**Crystals that contain germanium: formation energy, band gap and effective electron mass**

This brief covers 8 crystals that contain germanium. The formation energy, band gap and effective electron mass in the table come from my PBEsol calculations in GPAW 26.7.0. Mean atomic masses come from the chemical formulas and are not part of the computed results. I cannot tell from these calculations whether all the crystals listed can be made. Some of them exist only on paper.

```
crystal                formation energy (eV/atom)  band gap (eV)  electron mass (mₑ)  mean atomic mass (u)
SiGe3O8 (P2/m)                            -1.9857           2.07                 0.3                 31.16
Si4GeC (P-1)                               0.1117           0.34                 0.3                 32.83
HfSi2GeO8 (C2)                            -2.5582           4.40                 0.6                 36.27
Si9GePb2C12 (P3m1)                         0.1786           1.76                 0.7                 36.83
Si5GeSn3C9 (P31m)                          0.2807           0.73                 0.3                 37.63
Si2GeSn3N8 (Imm2)                         -0.2282           0.87                 0.2                 42.64
ZrGeSn2O8 (I-4)                           -2.1157           2.19                 0.3                 44.11
CaMgGe (half-Heusler)                     -0.5022           0.64                 0.3                 45.67
```

I find the largest band gap for HfSi2GeO8 (4.40 eV) and the smallest for Si4GeC (0.34 eV). I see a tendency for a larger band gap to go with a lower formation energy. It is not without exceptions. I note an exception in Si9GePb2C12 and CaMgGe. The band gap is 1.76 eV for Si9GePb2C12 and 0.64 eV for CaMgGe, and the formation energy is 0.1786 eV/atom and -0.5022 eV/atom, so the formation energy of Si9GePb2C12 is higher. Averaged over the 3 crystals that contain oxygen, the band gap is 2.89 eV, against 0.87 eV for the rest.